Crystals of four elements: computed mean nearest-neighbour distance and density

The table lists mean nearest-neighbour distance and density for 14 crystals of four elements, calculated at the PW91 level with Quantum ESPRESSO.

| crystal | mean nearest-neighbour distance (Å) | density (g/cm³) |
|---|---|---|
| Zr2WMoN4 (P-6m2) | 2.12 | 8.323 |
| HfTi2CN2 (P-3m1) | 2.18 | 8.199 |
| Ba2LuNbO6 (Fm-3m) | 2.22 | 7.165 |
| Ba2CaWO6 (I4/m) | 2.15 | 6.559 |
| Zn2PbSbP (P4mm) | 2.72 | 6.294 |
| Cd2Hg2SeS3 (P3m1) | 2.60 | 6.069 |
| Ba2YNbO6 (Fm-3m) | 2.23 | 5.974 |
| Li2NbBiO6 (R-3) | 1.98 | 5.913 |
| Na2InAuP2 (P-4m2) | 2.79 | 5.349 |
| Mg2CdAsP (Pmm2) | 2.66 | 4.205 |
| Na2InAgP2 (P-4m2) | 2.79 | 4.185 |
| AlInAsP (Pmm2) | 2.48 | 4.146 |
| Na2InCuP2 (P-4m2) | 2.73 | 3.908 |
| K2Na2PCl (Pmn2_1) | 3.00 | 1.790 |

Among these crystals, the largest mean nearest-neighbour distance belongs to K2Na2PCl and the smallest mean nearest-neighbour distance to Li2NbBiO6. Where the mean nearest-neighbour distance is larger, the density is mostly lower. Compare Ba2LuNbO6 with Li2NbBiO6: the mean nearest-neighbour distance is 2.22 Å against 1.98 Å, while the density is 7.165 g/cm³ against 5.913 g/cm³, so the density of Ba2LuNbO6 is higher despite its larger mean nearest-neighbour distance. Another counterexample comes from Zn2PbSbP, whose mean nearest-neighbour distance (2.72 Å) is larger than that of AlInAsP (2.48 Å). Its density, however, is higher, at 6.294 g/cm³ versus 4.146 g/cm³ for AlInAsP.

PW91 usually gives volumes slightly larger than measured, and so densities slightly too low.